# A look at the density and volume per atom of crystals that contain cadmium

I ran PBE calculations in VASP for 7 crystals that contain cadmium, and the table collects the resulting density and volume per atom.

```
crystal,density (g/cm³),volume per atom (Å³)
Cd2HgTe3 (P3m1),6.14,36.44
ZnCdSe2 (Pmc2_1),5.25,26.54
Cd4Se (P4/nbm),7.13,24.62
MgCd3Se4 (Pm-3m),5.89,23.88
Cd3AgS4 (Pm-3m),5.87,20.29
MgCd2O3 (Cmc2_1),5.42,15.16
CdBiO4 (P6/mmm),8.48,12.58
```

CdBiO4 has the highest density here (8.48 g/cm³), while ZnCdSe2 sits at the other end with 5.25 g/cm³. The density tells me little about the volume per atom here. The two do not seem to be related in any clear way. A crystal's density is its mean atomic mass over its volume per atom. If the mass is given in u and the volume in Å³, a factor of 1.6605 converts the result to g/cm³.